# Density and volume per atom across crystals of space group R3m that contain sulfur

For 14 crystals of space group R3m that contain sulfur, I give the density and volume per atom below. These are calculated values, obtained with Stillinger-Weber as implemented in LAMMPS 22 Jul 2025. Mean atomic masses come from the chemical formulas and are not part of the computed results. I cannot tell from these calculations whether all the crystals listed can be made. Some of them exist only on paper.

```
crystal     density (g/cm³)  mean atomic mass (u)  volume per atom (Å³)
Zn5Te2S3                4.8                 67.83                 23.32
Zn4HgTe2S3              5.6                 81.35                 23.96
Zn3Cd2SeS4              4.7                 62.82                 22.11
Zn3Hg2SeS4              6.0                 80.45                 22.43
Zn5Se2S3                4.6                 58.10                 21.02
ZnCd3Se2S2              5.2                 78.08                 24.72
Zn3CdTeS3               4.7                 66.54                 23.31
CdHgS2                  6.3                 94.28                 24.98
Hg7Se3S4                8.0                126.38                 26.35
Cd8Se5S3                5.4                 86.89                 26.59
Zn5Cd2Te6S              5.6                 96.38                 28.42
Zn5CdS6                 4.3                 52.64                 20.57
Cd7Se3S4                5.2                 82.29                 26.03
Zn7Se3S4                4.6                 58.77                 21.13
```

Of all entries, Zn5Cd2Te6S shows the largest volume per atom, 28.42 Å³. At the other end is Zn5CdS6, with 20.57 Å³. I see a tendency for a higher mean atomic mass to go with a larger volume per atom. It is not without exceptions. Zn3Hg2SeS4 and Zn5Te2S3 do not fit the tendency. With 80.45 u against 67.83 u, Zn3Hg2SeS4 has the higher mean atomic mass, while its volume per atom of 22.43 Å³ is smaller than the 23.32 Å³ of Zn5Te2S3. I see a steady rise of the volume per atom in the series Zn7Se3S4 21.13 Å³, Cd7Se3S4 26.03 Å³, Hg7Se3S4 26.35 Å³, where one element moves down its group.